**Crystals that contain platinum: elastic constant C44, shear modulus, density and transverse speed of sound**

Listed here are 16 crystals that contain platinum and their elastic constant C44, shear modulus, density and transverse speed of sound, each value calculated by VASP with PBEsol.

```
crystal      structure  C44 (GPa)  shear modulus (GPa)  density (g/cm³)  transverse speed of sound (km/s)
Fe6CoPt         P4/mmm      133.0                90.18            10.38                              2.95
SrGa2Pt3        P6/mmm       60.7                69.07            12.44                              2.36
Li2AlPt          F-43m       66.2                41.08             7.28                              2.38
AgPt             P-3m1       36.8                62.13            16.07                              1.97
In2Pt     antifluorite       32.8                30.96            10.90                              1.68
Mg2Pt3O8          R-3m       18.7                43.06             8.31                              2.28
Al4Pt           I4/mmm       47.5                49.44             6.50                              2.76
TiNbPtRu          P4mm       86.4                80.05            11.92                              2.59
LiPt2      cubic Laves      105.5                80.35            13.31                              2.46
PtSb2             Pa-3       49.4                61.69            10.81                              2.39
NbPtRh2         P4/mmm      185.3               153.71            14.08                              3.30
YPt2       cubic Laves      106.3                87.66            14.55                              2.45
PtS          rock salt       13.7                35.53            12.26                              1.70
GaPt             P2_13       61.0                61.12            14.92                              2.02
Hg2Pt           P4/mmm       34.6                31.53            15.06                              1.45
NbGaPt    half-Heusler       92.2                72.13            11.04                              2.56
```

Crystals with a higher transverse speed of sound mostly have a higher elastic constant C44, with some exceptions. Al4Pt and Li2AlPt go against this: Al4Pt has the higher transverse speed of sound (2.76 km/s against 2.38 km/s) but the lower elastic constant C44 (47.5 GPa against 66.2 GPa). The transverse speed of sound of NbPtRh2, 3.30 km/s, is the highest in the table. That of Hg2Pt, 1.45 km/s, is the lowest.